### Calculated maximum gap near the Fermi level and maximum atomic spin moment for point defects in crystals that contain antimony

The table below covers 14 point defects in crystals that contain antimony and gives the maximum gap near the Fermi level and maximum atomic spin moment of each. r2SCAN calculations in VASP 6.6.1 supply every value.

| crystal | crystal structure | defect | max. gap near the Fermi level (eV) | max. spin moment of an atom (μB) |
|---|---|---|---|---|
| ScPtSb | half-Heusler | Sc-on-Sb antisite, cell of 24 atoms | 0.67 | 0.26 |
| MnSb2F12 | – | 25% Sn, sheet | 1.84 | 4.54 |
| SbAsO4 | – | F-doped, sheet, cell of 24 atoms | 2.11 | 0.25 |
| Ge3Sb2O9 | – | Al-doped, sheet, cell of 28 atoms | 4.15 | 0.24 |
| Na3Sb | P6_3/mmc | Ge-doped, cell of 24 atoms | 0.49 | 0.23 |
| BiSbS3 | – | Sb vacancy, sheet, cell of 19 atoms | 0.56 | 0.16 |
| FeSbO4 | I-4m2 | O vacancy (next to 2 Fe and 1 Sb), cell of 35 atoms | 1.10 | 4.02 |
| Al3SbP2 | Cc | P vacancy (site 2 of 2), cell of 35 atoms | 0.28 | 0.08 |
| GaAlSb2 | I-42d | Ti-doped, cell of 40 atoms | 0.43 | 0.90 |
| Ta2NbSbO10 | Cm | 5% N | 1.40 | 0.57 |
| K2NbSbO6 | Pmm2 | Sb vacancy, cell of 39 atoms | 1.43 | 0.69 |
| BiSb3Te2Se4 | – | Bi-on-Se antisite (site 2 of 4), sheet, cell of 20 atoms | 0.68 | 0.17 |
| Mg2InSbN4 | Pmn2_1 | Cu-doped, cell of 32 atoms | 0.37 | 0.56 |
| GaSb | zinc blende | V-doped, cell of 32 atoms | 0.53 | 2.14 |

We see no clear link between the maximum gap near the Fermi level and the maximum atomic spin moment across this table. At 4.54 μB, the maximum atomic spin moment of MnSb2F12 with 25% Sn is the largest in the table. The P vacancy in Al3SbP2 sits at the other end with 0.08 μB.